### Table of maximum atomic spin moment and gap between filled and empty levels: point defects in crystals that contain nickel

The table lists the maximum atomic spin moment and gap between filled and empty levels of 6 point defects in crystals that contain nickel, calculated with PBE0 in VASP. The crystal structures were relaxed beforehand with r2SCAN.

| crystal | crystal structure | defect | max. spin moment of an atom (μB) | gap between filled and empty levels (eV) |
|---|---|---|---|---|
| NiSi3P4 | I-42m | Ni-on-Si antisite (site 2 of 2), cell of 32 atoms | 0.720 | 0.0 |
| Sr2NiMoO6 | I4/m | 16.7% N | 0.967 | 1.5 |
| Zn2Ni3O8 | P6_3mc | Ni-on-Zn antisite (6-fold site), cell of 26 atoms | 1.620 | 2.2 |
| Ba6Ni5O15 | R32 | Ag-doped, cell of 26 atoms | 1.937 | 2.5 |
| MnNiF6 | R-3 | Sn-doped, cell of 32 atoms | 2.949 | 4.2 |
| MgNiO2 | R-3m | O interstitial, cell of 29 atoms | 1.692 | 5.3 |

Sn-doped MnNiF6 has the largest maximum atomic spin moment, 2.949 μB, while the Ni-on-Si antisite in NiSi3P4 has the smallest, 0.720 μB. The maximum atomic spin moment and the gap between filled and empty levels mostly rise together across the table. The tendency fails for Ag-doped Ba6Ni5O15 and the O interstitial in MgNiO2. Although Ag-doped Ba6Ni5O15 has the larger maximum atomic spin moment, 1.937 μB against 1.692 μB, its gap between filled and empty levels of 2.5 eV is smaller than the 5.3 eV of the O interstitial in MgNiO2.